# Crystals that contain molybdenum and their elastic constant C33, Debye temperature and Poisson's ratio

Below, the table shows the elastic constant C33, Debye temperature and Poisson's ratio of 12 crystals that contain molybdenum, as we calculate them with PBEsol in the unnamed plane-wave code.

```
crystal            C33 (GPa)  elastic Debye temperature (K)  Poisson's ratio
NbMo2CN2 (P-6m2)      844.33                         800.90            0.227
Mo2SiC (P-6m2)        537.54                         649.00            0.255
TiNbMoC2 (R3m)        443.99                         632.33            0.261
Mo2GeC (P-6m2)        494.44                         581.65            0.257
TiMoC (I-4m2)         274.91                         554.52            0.290
TaNbMoC2 (R3m)        481.67                         540.08            0.278
Ti2MoGe2 (P4/mbm)     239.08                         470.62            0.275
Ti3Ru2Mo (P4/mmm)     368.43                         443.59            0.320
NbMo2 (P-3m1)         339.55                         429.20            0.316
Ta3MoN2 (P3m1)        452.72                         405.84            0.321
Ta2NbMo3 (P4/mmm)     417.56                         353.19            0.334
TiTa4Mo5 (P4/mmm)     345.60                         295.86            0.374
```

The highest Poisson's ratio we find is that of TiTa4Mo5, 0.374, and the lowest Poisson's ratio is that of NbMo2CN2, 0.227. Crystals with a higher Poisson's ratio tend to have a lower Debye temperature. TiMoC does not follow this trend. Its Poisson's ratio is higher than that of Ti2MoGe2 (0.290 against 0.275), but its Debye temperature is higher (554.52 K against 470.62 K). Averaged over the 6 crystals that contain carbon, the Poisson's ratio is 0.261. For the remaining crystals, the mean is 0.323.